Oxygen vacancies in crystals that contain oxygen and their maximum shift of a host atom, outward shift of the neighbours and defect formation energy

Listed here are 14 oxygen vacancies in crystals that contain oxygen with their maximum shift of a host atom, outward shift of the neighbours and defect formation energy. The values come from calculations with PBEsol, run in the unnamed code.

| crystal | crystal structure | defect | max. shift of a host atom (Å) | mean outward shift of neighbours (Å) | defect formation energy (eV) |
|---|---|---|---|---|---|
| MgZnO2 | P3m1 | O vacancy (site 1 of 6), cell of 47 atoms | 0.020 | 0.0 | 6.68 |
| NaMgBO3 | C2/c | O vacancy (5-fold site), cell of 35 atoms | 0.178 | -0.2 | 6.38 |
| La2LuScO6 | Pm | O vacancy (site 4 of 6), cell of 29 atoms | 0.181 | 0.1 | 6.23 |
| Ba2ZrTiO6 | Fm-3m | O vacancy, cell of 39 atoms | 0.098 | 0.1 | 5.95 |
| Ba2MoO4 | I4/mmm | O vacancy (next to 2 Mo), cell of 34 atoms | 0.076 | 0.0 | 5.88 |
| ZnWO4 | P2/c | O vacancy (2-fold site), cell of 23 atoms | 0.179 | 0.2 | 5.84 |
| K2TaNbO6 | Pmm2 | O vacancy (site 1 of 5), cell of 29 atoms | 0.136 | 0.1 | 5.79 |
| SrW4O12 | Im-3m | O vacancy, cell of 33 atoms | 0.147 | 0.1 | 5.53 |
| Ti2AlCuO6 | R3 | O vacancy (site 1 of 2), cell of 39 atoms | 0.857 | -0.2 | 5.04 |
| Ga2O3 | R-3c | O vacancy, cell of 39 atoms | 0.294 | -0.1 | 4.79 |
| RuWO4 | P-42_1m | O vacancy (next to 1 Ru and 2 W), cell of 23 atoms | 0.265 | -0.1 | 4.68 |
| YAlIn2O6 | R3 | O vacancy (site 2 of 2), cell of 39 atoms | 0.253 | 0.0 | 4.53 |
| SrGeO3 | cubic perovskite | O vacancy, cell of 39 atoms | 0.179 | 0.0 | 3.86 |
| AlGa2InO6 | Cm | O vacancy (next to 1 Al, 2 Ga and 1 In), cell of 29 atoms | 0.525 | -0.1 | 3.68 |

The maximum shift of a host atom ranges from 0.020 Å for the O vacancy in MgZnO2 to 0.857 Å for the O vacancy in Ti2AlCuO6. A higher defect formation energy goes, on the whole, with a smaller maximum shift of a host atom. The O vacancy in La2LuScO6 runs against this tendency: its defect formation energy of 6.23 eV is higher than that of the O vacancy in K2TaNbO6 (5.79 eV), yet its maximum shift of a host atom, 0.181 Å, is larger than the 0.136 Å of the O vacancy in K2TaNbO6. Among the 3 crystals that contain aluminium, the maximum shift of a host atom averages 0.545 Å. The remaining crystals average 0.159 Å.